For 9 crystals of space group I4mm we calculated the maximum zone-centre phonon frequency without LO shift, volume per atom and density with SevenNet-l3i5 in SevenNet 0.13.0, and the results are gathered in the table below.

```json
[
  {"crystal": "NiWGe", "max. phonon at Γ, no LO shift (cm⁻¹)": 250, "volume per atom (Å³)": 14.684, "density (g/cm³)": 11.88},
  {"crystal": "NbVMo", "max. phonon at Γ, no LO shift (cm⁻¹)": 193, "volume per atom (Å³)": 15.689, "density (g/cm³)": 8.46},
  {"crystal": "HfTi2CN2", "max. phonon at Γ, no LO shift (cm⁻¹)": 657, "volume per atom (Å³)": 10.668, "density (g/cm³)": 8.15},
  {"crystal": "ZnSn2PbO4", "max. phonon at Γ, no LO shift (cm⁻¹)": 456, "volume per atom (Å³)": 18.611, "density (g/cm³)": 6.40},
  {"crystal": "Sr3NbInO7", "max. phonon at Γ, no LO shift (cm⁻¹)": 738, "volume per atom (Å³)": 15.171, "density (g/cm³)": 5.31},
  {"crystal": "KLaTiO4", "max. phonon at Γ, no LO shift (cm⁻¹)": 604, "volume per atom (Å³)": 13.856, "density (g/cm³)": 4.96},
  {"crystal": "NaLaTiO4", "max. phonon at Γ, no LO shift (cm⁻¹)": 666, "volume per atom (Å³)": 13.154, "density (g/cm³)": 4.94},
  {"crystal": "Ca3HfTiO7", "max. phonon at Γ, no LO shift (cm⁻¹)": 727, "volume per atom (Å³)": 13.313, "density (g/cm³)": 4.77},
  {"crystal": "RbLaTiO4", "max. phonon at Γ, no LO shift (cm⁻¹)": 866, "volume per atom (Å³)": 17.103, "density (g/cm³)": 4.66}
]
```

The highest maximum zone-centre phonon frequency without LO shift in the table belongs to RbLaTiO4 (866 cm⁻¹), and the lowest to NbVMo (193 cm⁻¹). Crystals with a higher density mostly have a lower maximum zone-centre phonon frequency without LO shift, although the trend is not strict. The tendency does not hold for Sr3NbInO7 and NaLaTiO4. Although the density of Sr3NbInO7 is higher (5.31 g/cm³ against 4.94 g/cm³), its maximum zone-centre phonon frequency without LO shift is higher than that of NaLaTiO4 (738 cm⁻¹ against 666 cm⁻¹). The series NaLaTiO4 666 cm⁻¹, KLaTiO4 604 cm⁻¹, RbLaTiO4 866 cm⁻¹ replaces one element by the next heavier one in its group, but the maximum zone-centre phonon frequency without LO shift neither rises nor falls all the way.